Here you will find 9 crystals of space group P3m1 that contain tellurium with their formation energy, minimum direct gap and lattice parameter a, each value calculated using LDA as implemented in CP2K. Calculations of this kind do not tell whether all of these crystals can be made, and some of them exist only on paper.

```
crystal,formation energy (eV/atom),minimum direct gap (eV),a (Å)
MgZn3Te4,-0.505,1.352,4.3106
Al2TeSe,-0.513,1.268,3.8767
Al8Te3Se3S2,-0.603,1.155,3.7881
HgPbTe2,-0.087,0.560,4.5202
ScInTe3,-0.572,0.454,4.2569
Zn6Te2Se3S,-0.593,0.330,4.0165
ScGe2SbTe5,-0.412,0.287,4.1503
GeBi3SbTe7,-0.163,0.232,4.3137
Ga8Te3Se3S2,-0.480,0.195,3.8096
```

There is a general tendency for a larger lattice parameter a to go with a higher formation energy. Do not expect it to hold for every pair. There are exceptions, ScInTe3 among them. Its lattice parameter a (4.2569 Å) is larger than that of Ga8Te3Se3S2 (3.8096 Å), while its formation energy (-0.572 eV/atom) is lower than that of Ga8Te3Se3S2 (-0.480 eV/atom). A mean lattice parameter a of 3.8727 Å is found for the 4 crystals that contain selenium, against 4.3103 Å for the remaining ones.